# Exercise: maximum gap near the Fermi level, distance to the site's neighbours, change in volume per atom and substitution energy of point defects in crystals that contain tellurium

The maximum gap near the Fermi level, distance to the site's neighbours, change in volume per atom and substitution energy of 7 point defects in crystals that contain tellurium are given below. These values come from calculations with PBE in GPAW 26.7.0.

| crystal | crystal structure | defect | max. gap near the Fermi level (eV) | mean distance to neighbours (Å) | change in volume (%) | substitution energy (eV) |
|---|---|---|---|---|---|---|
| Li2MoSiTe6 | Cm | Se-doped, cell of 30 atoms | 0.23 | 2.5481 | -1.1 | -0.647 |
| SrAlGaTe4 | I222 | La-doped, cell of 28 atoms | 0.63 | 3.4182 | -1.8 | 0.426 |
| Ge2SnTe3 | Cm | Sb-doped, cell of 24 atoms | 0.36 | 3.1622 | -1.0 | 0.959 |
| Al2CdTe4 | I-4 | Sn-doped, cell of 35 atoms | 0.94 | 2.9391 | 2.0 | 1.261 |
| ZnCd3Te4 | P-43m | As-doped, cell of 32 atoms | 0.66 | 2.5742 | -1.5 | 1.336 |
| Ga7Te10 | R32 | Si-doped, cell of 34 atoms | 0.78 | 2.5971 | -0.2 | 1.563 |
| KLiTe | P4/nmm | As-doped, −1% biaxial strain in the (001) plane, cell of 24 atoms | 2.01 | 2.7281 | -0.7 | 2.421 |

A tendency appears when we sort by the substitution energy. As the substitution energy becomes higher, the maximum gap near the Fermi level mostly becomes larger. Sb-doped Ge2SnTe3 and La-doped SrAlGaTe4 run against this tendency. Although Sb-doped Ge2SnTe3 has the higher substitution energy (0.959 eV, compared with 0.426 eV for La-doped SrAlGaTe4), its maximum gap near the Fermi level of 0.36 eV is smaller than the 0.63 eV of La-doped SrAlGaTe4. The defects have no net charge. Atoms removed or added are exchanged with the pure elements.